Using UPET with PET-OMAD-S, the defect formation energy, maximum shift of a host atom and outward shift of the neighbours were calculated for each of 11 hafnium vacancies, and the table records the results.

| crystal | crystal structure | defect | defect formation energy (eV) | max. shift of a host atom (Å) | mean outward shift of neighbours (Å) |
|---|---|---|---|---|---|
| ScHf2C3 | P-3m1 | Hf vacancy, cell of 23 atoms | 9.80 | 0.13 | 0.11 |
| HfTiCN | R3m | Hf vacancy, cell of 27 atoms | 5.84 | 0.09 | 0.08 |
| Hf4CN3 | R-3m | Hf vacancy (next to 3 C and 3 N), cell of 31 atoms | 5.07 | 0.10 | 0.07 |
| HfNbCN | R3m | Hf vacancy, cell of 27 atoms | 4.64 | 0.13 | 0.06 |
| ZrHfTiN3 | Imm2 | Hf vacancy, cell of 29 atoms | 3.16 | 0.14 | 0.09 |
| Hf4Al3 | P6/mmm | Hf vacancy (15-fold site), cell of 27 atoms | 2.66 | 0.06 | 0.03 |
| ZrHf3N4 | Pmmm | Hf vacancy (site 1 of 2), cell of 31 atoms | 2.55 | 0.06 | 0.06 |
| ZrHf | WC type | Hf vacancy, +3% biaxial strain in the (0001) plane, cell of 35 atoms | 2.29 | 0.06 | 0.00 |
| HfTiGa4 | I-4m2 | Hf vacancy, cell of 23 atoms | 2.14 | 0.16 | −0.07 |
| SrHfB2C2 | P-3m1 | Hf vacancy, cell of 23 atoms | 1.98 | 0.06 | −0.04 |
| ScHfSi | P6_3/mmc | Hf vacancy, cell of 35 atoms | 0.45 | 0.32 | −0.01 |

Sorting the crystals by maximum shift of a host atom left their outward shift of the neighbours values in no recognisable order. We treated the defects as neutral and referred their energies to the pure elements as the source and sink of atoms.